Computed values for lead-doped crystals: maximum gap near the Fermi level, maximum atomic spin moment and substitution energy

Below are the maximum gap near the Fermi level, maximum atomic spin moment and substitution energy of 8 lead-doped crystals. All values come from calculations with r2SCAN in VASP 6.6.1.

| crystal | crystal structure | defect | max. gap near the Fermi level (eV) | max. spin moment of an atom (μB) | substitution energy (eV) |
|---|---|---|---|---|---|
| NaMgBO3 | C2/c | Pb-doped, cell of 36 atoms | 2.3 | 0.3 | 4.2 |
| Al2O3 | R3m | Pb-doped, cell of 35 atoms | 2.5 | 0.3 | 7.0 |
| Al4As3P | P-43m | Pb-doped, cell of 32 atoms | 0.9 | 0.1 | 2.4 |
| La2O3 | P-3m1 | Pb-doped, cell of 45 atoms | 3.0 | 0.2 | 7.3 |
| GaInSe2 | – | Pb-doped, sheet, cell of 32 atoms | 0.7 | 0.2 | 1.4 |
| In2Si2O7 | C2/m | Pb-doped, cell of 33 atoms | 2.3 | 0.3 | 2.6 |
| Na3ClO | Pm-3m | Pb-doped, cell of 40 atoms | 1.5 | 0.3 | 3.1 |
| YScInN3 | P3m1 | Pb-doped, cell of 24 atoms | 0.7 | 0.2 | 2.6 |

As a tendency, a higher substitution energy goes with a larger maximum gap near the Fermi level. A few crystals may depart from it. Not every pair follows the tendency. Pb-doped Na3ClO has the higher substitution energy (3.1 eV, compared with 2.6 eV for Pb-doped In2Si2O7), yet its maximum gap near the Fermi level is smaller (1.5 eV, compared with 2.3 eV). Of the crystals in the table, Pb-doped La2O3 has the highest substitution energy (7.3 eV) and Pb-doped GaInSe2 has the lowest substitution energy (1.4 eV). Averaged over the 5 crystals that contain oxygen, the substitution energy comes to 4.8 eV, compared with 2.1 eV for the rest.